Let me start with what is in the table: 18 point defects in crystals that contain tungsten and their defect formation energy and maximum shift of a host atom, each value from an unnamed-code calculation with PBE+D3(BJ).

```
crystal     crystal structure                                                                       defect  defect formation energy (eV)  max. shift of a host atom (Å)
ReW2MoS8                 Pmm2                                            Mo interstitial, cell of 25 atoms                           1.8                          1.172
Nb2W2Se3S5               P3m1                    Nb-on-W antisite (next to 3 S and 3 Se), cell of 48 atoms                          −0.8                          0.040
WMo3Se4S4                  Cm                                   Se vacancy (site 4 of 4), cell of 23 atoms                           3.1                          0.063
NbWTe2Se2                P3m1                                           W-on-Nb antisite, cell of 24 atoms                           0.9                          0.102
WMoO4                   P-6m2                                             O interstitial, cell of 25 atoms                           3.0                          0.671
NbWSe4                  P-6m2  Cu interstitial, −2.4% biaxial strain in the (0001) plane, cell of 25 atoms                           0.6                          0.236
TaWMo2S8                 Imm2                                                 Mo vacancy, cell of 23 atoms                           6.4                          0.572
WTe2                   Pmn2_1                                   Te vacancy (site 3 of 4), cell of 23 atoms                           3.1                          0.537
NbW3Se6S2                  Cm                                    W vacancy (site 1 of 3), cell of 23 atoms                           4.8                          0.401
WMo3Se6S2                  Cm                                   Mo vacancy (site 1 of 3), cell of 23 atoms                           5.4                          0.481
VWS4                    P-6m2                                            Cu interstitial, cell of 25 atoms                           0.0                          0.212
WMo3Se3S5                  Cm                                   Se vacancy (site 2 of 3), cell of 23 atoms                           2.9                          0.055
NbWSe2S2                 P3m1                                           Se-on-W antisite, cell of 24 atoms                           4.8                          0.177
NbWS4                   P-6m2                                                 Nb vacancy, cell of 23 atoms                           5.7                          0.060
NbWTeSe3                 P3m1                                   Se vacancy (site 2 of 3), cell of 23 atoms                           2.7                          0.200
WMo3Te7S                   Pm                                   Mo vacancy (site 2 of 3), cell of 47 atoms                           2.3                          0.327
W2Mo2Te7Se                 Pm                   Te-on-W antisite (next to 2 Mo and 6 Te), cell of 24 atoms                           2.1                          0.573
V2W2Te3S5                  Cm                                    S vacancy (site 2 of 5), cell of 23 atoms                           3.6                          0.165
```

Nothing in the table has a maximum shift of a host atom above that of the Mo interstitial in ReW2MoS8, 1.172 Å, or below that of the Nb-on-W antisite in Nb2W2Se3S5, 0.040 Å. There is no obvious connection in this table between the maximum shift of a host atom of a crystal and its defect formation energy. Averaging the maximum shift of a host atom over the 8 crystals that contain molybdenum gives 0.489 Å. Over the others it gives 0.213 Å. Now the Mo vacancy in TaWMo2S8 and the Te-on-W antisite in W2Mo2Te7Se are almost equal in maximum shift of a host atom, 0.572 Å and 0.573 Å, yet their defect formation energy differs clearly, 6.4 eV against 2.1 eV.

Here we treat the defects as neutral, and the energies assume atoms are exchanged with the pure elements.